### Computed density, mean nearest-neighbour distance and lattice parameter b of crystals of space group P2/m that contain sulfur

LDA calculations in CP2K supplied the density, mean nearest-neighbour distance and lattice parameter b of the 8 crystals of space group P2/m that contain sulfur in the following table. Mean atomic masses were obtained from the formulae rather than computed.

```json
[
  {"crystal": "TiMoS4", "density (g/cm³)": 4.34, "mean nearest-neighbour distance (Å)": 2.38, "b (Å)": 3.214, "mean atomic mass (u)": 45},
  {"crystal": "GeSnS4", "density (g/cm³)": 4.43, "mean nearest-neighbour distance (Å)": 2.44, "b (Å)": 3.506, "mean atomic mass (u)": 53},
  {"crystal": "Ge3SeS2", "density (g/cm³)": 5.16, "mean nearest-neighbour distance (Å)": 2.67, "b (Å)": 3.797, "mean atomic mass (u)": 60},
  {"crystal": "In4Se3S3", "density (g/cm³)": 5.63, "mean nearest-neighbour distance (Å)": 2.60, "b (Å)": 3.850, "mean atomic mass (u)": 79},
  {"crystal": "Sn3SeS2", "density (g/cm³)": 5.76, "mean nearest-neighbour distance (Å)": 2.87, "b (Å)": 4.080, "mean atomic mass (u)": 83},
  {"crystal": "Sn4TeSeS2", "density (g/cm³)": 6.08, "mean nearest-neighbour distance (Å)": 2.89, "b (Å)": 4.171, "mean atomic mass (u)": 93},
  {"crystal": "Pb3SeS2", "density (g/cm³)": 8.34, "mean nearest-neighbour distance (Å)": 2.92, "b (Å)": 4.157, "mean atomic mass (u)": 127},
  {"crystal": "Bi4Te4SeS", "density (g/cm³)": 7.88, "mean nearest-neighbour distance (Å)": 3.01, "b (Å)": 4.252, "mean atomic mass (u)": 146}
]
```

The mean nearest-neighbour distance ranges from 2.38 Å for TiMoS4 to 3.01 Å for Bi4Te4SeS. On the whole, the mean atomic mass is higher where the mean nearest-neighbour distance is larger. Ge3SeS2 and In4Se3S3 do not fit the pattern. With 2.67 Å, Ge3SeS2 has a larger mean nearest-neighbour distance than In4Se3S3 with 2.60 Å, yet the mean atomic mass of Ge3SeS2 (60 u) is lower than that of In4Se3S3 (79 u). Down the group the mean nearest-neighbour distance rises at each step: Ge3SeS2 2.67 Å, Sn3SeS2 2.87 Å, Pb3SeS2 2.92 Å.